Computed density of states near the Fermi level and maximum shift of a host atom of point defects in crystals that contain hafnium

For 10 point defects in crystals that contain hafnium, density of states near the Fermi level and maximum shift of a host atom were calculated with PBEsol in VASP 6.6.1 and are given in the table.

```
crystal     crystal structure                                                                   defect  DOS within 0.4 eV of the Fermi level (states/eV per atom)  max. shift of a host atom (Å)
Hf2Pd                  I4/mmm                                             Hf vacancy, cell of 26 atoms                                                        0.8                           0.46
HfAlNi                  P-62m                               Ni vacancy (6-fold site), cell of 26 atoms                                                        0.5                           0.26
Zr2Hf2N3                  R3m                               Zr vacancy (site 2 of 2), cell of 27 atoms                                                        0.5                           0.13
ZrHfTi2Si8               C222  Zr-on-Si antisite (next to 2 Hf, 5 Si, 2 Ti and 1 Zr), cell of 36 atoms                                                        0.4                           0.19
Hf2TiNbN4                Pmmm                                         O interstitial, cell of 33 atoms                                                        0.4                           0.48
HfTiN2                 P4/mmm                                         N interstitial, cell of 33 atoms                                                        0.4                           0.67
Hf5NbAl2C4               P3m1                               Hf vacancy (site 3 of 5), cell of 35 atoms                                                        0.3                           0.11
ZrHf4N5                  I4/m                      N vacancy (next to 5 Hf and 1 Zr), cell of 29 atoms                                                        0.3                           0.06
HfTaNb2N4                P3m1                               Nb vacancy (site 2 of 2), cell of 31 atoms                                                        0.3                           0.08
HfB2                   P6/mmm                                         H interstitial, cell of 25 atoms                                                        0.1                           0.05
```

In most pairs of crystals, the one with the higher density of states near the Fermi level also had the larger maximum shift of a host atom. Against this tendency, the Ni vacancy in HfAlNi had a higher density of states near the Fermi level than the N interstitial in HfTiN2 (0.5 states/eV per atom and 0.4 states/eV per atom) but a smaller maximum shift of a host atom (0.26 Å and 0.67 Å). A further case was recorded for the Zr vacancy in Zr2Hf2N3 and the O interstitial in Hf2TiNbN4. Of the two, the Zr vacancy in Zr2Hf2N3 had the higher density of states near the Fermi level, at 0.5 states/eV per atom against 0.4 states/eV per atom. Its maximum shift of a host atom, however, was smaller: 0.13 Å for the Zr vacancy in Zr2Hf2N3 against 0.48 Å for the O interstitial in Hf2TiNbN4. The maximum shift of a host atom ranged from 0.05 Å for the H interstitial in HfB2 to 0.67 Å for the N interstitial in HfTiN2. Averaged over the 3 crystals that contain titanium, the maximum shift of a host atom was 0.45 Å. For the rest it was 0.16 Å.